## Films that contain antimony: work function and maximum atomic spin moment

This table gives calculated values of work function and maximum atomic spin moment for 8 films that contain antimony. The calculations were done with LDA in SIESTA 5.4.2. Note for beginners: the structures were not relaxed with the same method. That step was done beforehand with PBEsol.

```
crystal          crystal structure                     film  work function (eV)  max. spin moment of an atom (μB)
NaMnSb(100)                 P4/nmm                   10.8 Å               3.412                              3.71
Mn2Sb(100)                  P4/nmm                    5.8 Å               4.197                              3.94
MnNiSb(110)           half-Heusler                    8.2 Å               4.370                              3.97
Co2Sb(100)                  P4/nmm                    3.7 Å               4.521                              1.60
MnSb(10-10)                      –  10 Å, Sb at the surface               4.667                              3.27
CrSb2(010)                    Pnnm                   10.1 Å               4.727                              3.37
Mn3Sb2As(10-10)                  –  10 Å, As at the surface               4.799                              3.27
Fe2Sb3P(010)                     –   13 Å, P at the surface               4.813                              0.66
```

The maximum atomic spin moment ranges from 0.66 μB for Fe2Sb3P(010) up to 3.97 μB for MnNiSb(110). As a rule, crystals with a larger maximum atomic spin moment have a smaller work function, though there are exceptions. Compared with NaMnSb(100), MnNiSb(110) has the larger maximum atomic spin moment (3.97 μB against 3.71 μB), yet its work function of 4.370 eV is larger than the 3.412 eV of NaMnSb(100). The 5 crystals that contain manganese have a mean maximum atomic spin moment of 3.63 μB, while the rest have a mean of 1.88 μB.